## Crystals that contain cadmium compared by maximum zone-centre phonon frequency without LO shift, minimum optical phonon frequency and formation energy

Calculated values only: maximum zone-centre phonon frequency without LO shift, minimum optical phonon frequency and formation energy of 12 crystals that contain cadmium, obtained with UPET at the PET-MAD-S 1.6 level.

| crystal | structure | max. phonon at Γ, no LO shift (cm⁻¹) | min. optical phonon at Γ (cm⁻¹) | formation energy (eV/atom) |
|---|---|---|---|---|
| Ta2CdMo | Heusler | 191.57 | 103.78 | 0.29 |
| Al3Cd | P-6m2 | 308.61 | 53.86 | 0.10 |
| Cd2PbP2 | P-4m2 | 220.52 | 46.91 | 0.07 |
| Cd2Pb2Sb3P | C2 | 271.80 | 37.67 | 0.02 |
| BeCd2 | Amm2 | 459.31 | 32.21 | 0.30 |
| Be2Cd2Te3Se | R3m | 516.05 | 30.67 | −0.54 |
| InCd2AgS4 | Pmn2_1 | 315.58 | 29.32 | −0.71 |
| CdPb5Te6 | C2/m | 112.73 | 26.44 | −0.50 |
| Mg3Cd5SeS7 | R3m | 394.69 | 21.35 | −1.12 |
| CdPb3Te3S | Pmm2 | 207.08 | −27.79 | −0.39 |
| CdAu2SiS4 | I-42m | 469.82 | −54.53 | −0.39 |
| CdPbCl4 | P4/mmm | 235.45 | −86.63 | −1.26 |

A higher formation energy tends to come with a higher minimum optical phonon frequency in this set. CdAu2SiS4 and InCd2AgS4 go against this: CdAu2SiS4 has the higher formation energy (−0.39 eV/atom against −0.71 eV/atom), yet its minimum optical phonon frequency is lower, −54.53 cm⁻¹ against 29.32 cm⁻¹. Between CdPbCl4 (−86.63 cm⁻¹) and Ta2CdMo (103.78 cm⁻¹) lies the whole spread of minimum optical phonon frequency in this table. Negative values in the phonon frequencies below are imaginary frequencies written with a minus sign. Where one appears, the structure is not stable as given.